For 11 crystals that contain calcium, we calculated band gap, mean nearest-neighbour distance and density with PBEsol in CP2K. The results are in the table.

| crystal | band gap (eV) | mean nearest-neighbour distance (Å) | density (g/cm³) |
|---|---|---|---|
| CaOs4Sb12 (Im-3) | 0.0 | 2.704 | 8.9 |
| Ca2Sn3Pb3 (P-4m2) | 0.0 | 3.423 | 7.6 |
| CaRh2P2 (I4/mmm) | 0.0 | 2.458 | 6.6 |
| SrCaFe4As4 (Cmmm) | 0.0 | 2.472 | 6.5 |
| CaCo2Ge2 (I4/mmm) | 0.0 | 2.477 | 6.3 |
| CaTi2PbO6 (P4mm) | 1.9 | 2.019 | 6.0 |
| CaTi2SnO6 (P4/mmm) | 0.9 | 2.104 | 4.9 |
| Ca2ZrTiO6 (P4mm) | 2.2 | 2.034 | 4.0 |
| Ca3InO (Pm-3m) | 0.0 | 2.626 | 3.7 |
| RbCaF3 (cubic perovskite) | 6.4 | 2.413 | 3.4 |
| CaC2 (I4/mmm) | 1.0 | 1.688 | 2.3 |

In density, CaC2 sits at the bottom with 2.3 g/cm³. CaOs4Sb12 sits at the top with 8.9 g/cm³. The density and the band gap mostly run against each other: a higher density usually means a smaller band gap. CaTi2PbO6 is an exception. Its density is higher than that of Ca3InO (6.0 g/cm³ against 3.7 g/cm³), but its band gap is larger (1.9 eV against 0.0 eV).

Measured band gaps are usually larger than those from PBEsol.